Density of states near the Fermi level and Fermi velocity of crystals of two elements

The table lists the density of states near the Fermi level and Fermi velocity of 7 crystals of two elements, calculated with optB88-vdW in VASP. The geometries are those obtained from an earlier relaxation with PBE. The mean atomic mass is not a calculated result but follows directly from the chemical formula.

| crystal | structure | DOS within 0.2 eV of the Fermi level (states/eV per atom) | mean Fermi velocity (×10⁵ m/s) | mean atomic mass (u) |
|---|---|---|---|---|
| CdAg2 | Immm | 0.3 | 13.1 | 109.38 |
| ZrN | rock salt | 0.3 | 10.0 | 52.62 |
| NbMo | Cmmm | 0.6 | 7.6 | 94.43 |
| WS3 | ReO3 type | 0.7 | 5.1 | 70.00 |
| IrRu | WC type | 1.0 | 5.1 | 146.64 |
| TaNb | Cmme | 1.5 | 4.4 | 136.93 |
| FeNi | CsCl type | 1.6 | 2.4 | 57.27 |

The Fermi velocity ranges from 2.4 ×10⁵ m/s for FeNi to 13.1 ×10⁵ m/s for CdAg2. The density of states near the Fermi level and the Fermi velocity largely run in opposite directions: the higher the Fermi velocity, the lower the density of states near the Fermi level in most cases.